# Computed density and volume per atom for a set of crystals of space group Cm

Here we look at 10 crystals of space group Cm. Their density and volume per atom, as listed below, are results of calculations with MACE-MPA-0, performed in MACE. The mean atomic mass given in the table is not a result of the calculations. It follows directly from the chemical formula.

```json
[
  {"crystal": "TaNb2CoRu8", "density (g/cm³)": 11.595, "volume per atom (Å³)": 14.73, "mean atomic mass (u)": 102.85},
  {"crystal": "TaVCr3N5", "density (g/cm³)": 8.520, "volume per atom (Å³)": 8.92, "mean atomic mass (u)": 45.79},
  {"crystal": "AlIn2As3", "density (g/cm³)": 4.869, "volume per atom (Å³)": 27.36, "mean atomic mass (u)": 80.23},
  {"crystal": "Al3InB2As6", "density (g/cm³)": 4.352, "volume per atom (Å³)": 21.20, "mean atomic mass (u)": 55.58},
  {"crystal": "AlIn3N4", "density (g/cm³)": 6.077, "volume per atom (Å³)": 14.60, "mean atomic mass (u)": 53.43},
  {"crystal": "Al3Ga2InN6", "density (g/cm³)": 4.938, "volume per atom (Å³)": 11.75, "mean atomic mass (u)": 34.94},
  {"crystal": "Zn3Al2GaIn3O12", "density (g/cm³)": 5.729, "volume per atom (Å³)": 11.82, "mean atomic mass (u)": 40.77},
  {"crystal": "Al3In2P4N", "density (g/cm³)": 3.701, "volume per atom (Å³)": 20.12, "mean atomic mass (u)": 44.85},
  {"crystal": "Al5In2Sb4AsP2", "density (g/cm³)": 4.288, "volume per atom (Å³)": 27.34, "mean atomic mass (u)": 70.60},
  {"crystal": "Al4AsN3", "density (g/cm³)": 3.507, "volume per atom (Å³)": 13.31, "mean atomic mass (u)": 28.11}
]
```

The volume per atom ranges from 8.92 Å³ for TaVCr3N5 to 27.36 Å³ for AlIn2As3. The table suggests a connection between volume per atom and mean atomic mass. Crystals with a larger volume per atom usually show a higher mean atomic mass as well. The tendency does not hold for every pair. Compare Al4AsN3 and TaVCr3N5: Al4AsN3 has the larger volume per atom (13.31 Å³ against 8.92 Å³), while its mean atomic mass is lower (28.11 u against 45.79 u). A further exception concerns Al3InB2As6 and TaNb2CoRu8: Al3InB2As6 has the larger volume per atom (21.20 Å³ against 14.73 Å³), yet its mean atomic mass is lower than that of TaNb2CoRu8 (55.58 u against 102.85 u). Averaged over the 4 crystals that contain arsenic, the volume per atom comes to 22.30 Å³, compared with 13.66 Å³ for the others.